Density and static permittivity across crystals that contain zinc, calculated values

The table below lists the density and static permittivity of 9 crystals that contain zinc, which I calculated with PBEsol in VASP.

```
crystal           structure  density (g/cm³)  static relative permittivity
K2ZnH4               I4/mmm             2.50                          29.9
Mg3ZnO4                C2/m             4.45                          12.7
MgZn2Al3Sb3Te3           Cm             4.62                          11.9
Mg3ZnGe2O8            P-3m1             4.43                          10.3
ZnGa2S4               I-42m             3.91                           9.5
Zn4SeS3               P-43m             4.53                           9.3
Zn3CdS4                  Pm             4.41                           9.2
ZnS             zinc blende             4.21                           9.0
ZnF2                 P3_121             3.81                           6.1
```

There is no consistent pattern linking static permittivity to density among these entries. No crystal in the table exceeds K2ZnH4 in static permittivity (29.9), and none falls below ZnF2 (6.1).